Minimum optical phonon frequency, elastic constant C12 and mean nearest-neighbour distance of crystals of three elements

The minimum optical phonon frequency, elastic constant C12 and mean nearest-neighbour distance of 12 crystals of three elements were calculated with VASP 6.6.1 at the PBEsol level and are collected in the table.

| crystal | structure | min. optical phonon at Γ (cm⁻¹) | C12 (GPa) | mean nearest-neighbour distance (Å) |
|---|---|---|---|---|
| Zn2CdTe3 | P3m1 | 30.3 | 32.3 | 2.656 |
| MgHg4S5 | I-4m2 | 22.4 | 38.9 | 2.519 |
| Mg2AuAs | Heusler | 47.4 | 47.2 | 2.875 |
| IrSnO4 | I4_1md | 110.3 | 48.7 | 1.998 |
| MnFeTe2 | P-3m1 | 135.9 | 54.5 | 2.617 |
| HgPdS2 | P3m1 | 21.4 | 59.8 | 2.458 |
| Mn2NiPt | P4/mmm | 137.8 | 79.4 | 2.601 |
| InCuAg2 | P4/mmm | 80.0 | 119.8 | 2.803 |
| TiCu4Pt | F-43m | 75.3 | 137.3 | 2.501 |
| NbRhGe | half-Heusler | 202.9 | 156.0 | 2.558 |
| AlGaCo2 | Heusler | 229.2 | 161.9 | 2.451 |
| ZrWC2 | P-6m2 | 166.0 | 194.4 | 2.233 |

In most cases a crystal with a higher minimum optical phonon frequency also has a higher elastic constant C12. The tendency does not hold for Mg2AuAs against HgPdS2: the minimum optical phonon frequency is higher for Mg2AuAs (47.4 cm⁻¹ against 21.4 cm⁻¹), whereas its elastic constant C12 is lower (47.2 GPa against 59.8 GPa).

Likewise, MnFeTe2 has a higher minimum optical phonon frequency than TiCu4Pt (135.9 cm⁻¹ and 75.3 cm⁻¹ respectively), although the elastic constant C12 of MnFeTe2, 54.5 GPa, is lower than that of TiCu4Pt, 137.3 GPa. The elastic constant C12 ranges from 32.3 GPa for Zn2CdTe3 to 194.4 GPa for ZrWC2.